Here we compare 9 crystals of space group P-3m1 in terms of their elastic constant C13 and formation energy. The values were computed with PET-OMAD-S+D3(BJ), using UPET 0.3.1. It should be kept in mind that some of these crystals exist only on paper. The calculations do not show whether each of them can actually be made.

| crystal | C13 (GPa) | formation energy (eV/atom) |
|---|---|---|
| YSc2N3 | 96.4 | -2.1161 |
| LiGaSe2 | 26.6 | -0.7973 |
| Y3Sc2InN6 | 100.4 | -1.7086 |
| K2BaS2 | 25.6 | -1.5865 |
| BaNa2S2 | 28.6 | -1.6084 |
| BaAg2S2 | 47.5 | -0.9673 |
| Sc2Al3InN6 | 96.5 | -1.4009 |
| YGaIn4N6 | 103.7 | -0.3156 |
| Sc2Ga3InN6 | 102.4 | -0.8534 |

No clear connection between the elastic constant C13 and the formation energy emerges from these data. Compare Y3Sc2InN6 and Sc2Ga3InN6: the elastic constant C13 is 100.4 GPa and 102.4 GPa, nearly identical, whereas the formation energy is -1.7086 eV/atom and -0.8534 eV/atom.